### Progress table: mean nearest-neighbour distance, effective electron mass and minimum direct gap of crystals of two elements

In this round I calculated mean nearest-neighbour distance, effective electron mass and minimum direct gap for 8 crystals of two elements using VASP 6.6.1 with r2SCAN+rVV10, and I list the values here.

```
crystal           mean nearest-neighbour distance (Å)  electron mass (mₑ)  minimum direct gap (eV)
SiO2 (P6_422)                                   1.607                0.52                     6.37
B2Se3 (R-3c)                                    1.958                0.33                     1.23
HfO2 (Pbcn)                                     2.025                0.99                     5.33
Sn3N4 (I-43d)                                   2.057                0.10                     0.61
Si11Ge3 (Imm2)                                  2.367                0.28                     0.63
PtS2 (P6_3mc)                                   2.388                0.32                     1.26
HgCl (I4/mmm)                                   2.465                0.59                     3.27
MoSe2 (P6_3/mmc)                                2.531                0.58                     1.49
```

Knowing the minimum direct gap of a crystal here tells me little about its mean nearest-neighbour distance. MoSe2 comes out with the largest mean nearest-neighbour distance in the table, 2.531 Å, while the smallest mean nearest-neighbour distance, 1.607 Å, belongs to SiO2.